A table of films with (110) faces with their minimum direct gap, ionisation energy and electron affinity

The following table holds 11 films with (110) faces. For each of them the minimum direct gap, ionisation energy and electron affinity were calculated with PBE0@PBE, and the program used was GPAW. The atomic positions and cell shapes come from an earlier relaxation with PBE.

```
crystal,crystal structure,film,minimum direct gap (eV),ionisation energy (eV),electron affinity (eV)
C(110),diamond,"8.8 Å, H-capped",3.495,4.04,0.5
NaCl(110),rock salt,10.1 Å,6.293,7.67,1.4
KI(110),CsCl type,12.3 Å,4.686,6.12,1.4
Na2HgO2(110),I4/mmm,9.8 Å,4.236,6.52,2.3
AlN(110),zinc blende,10.9 Å,4.701,6.91,2.4
SiGe(110),zinc blende,"15.9 Å, H-capped",2.217,5.17,3.0
BN(110),zinc blende,6.4 Å,4.757,7.92,3.5
SiO2(110),I-42d,7.1 Å,6.257,9.92,3.7
HfGeTe4(110),Cmc2_1,7.7 Å,1.645,5.46,3.8
NbBO4(110),I4_1/amd,8.9 Å,5.370,9.49,4.1
ZnO(110),zinc blende,6.5 Å,3.701,7.91,4.2
```

Of all the crystals in the table, NaCl(110) has the largest minimum direct gap, 6.293 eV, and HfGeTe4(110) the smallest, 1.645 eV. If we compare two crystals, the one with the higher ionisation energy will in most cases also have the larger minimum direct gap. BN(110) and NaCl(110) go against the tendency. Although the ionisation energy of BN(110) is higher (7.92 eV versus 7.67 eV), its minimum direct gap is smaller than that of NaCl(110) (4.757 eV versus 6.293 eV).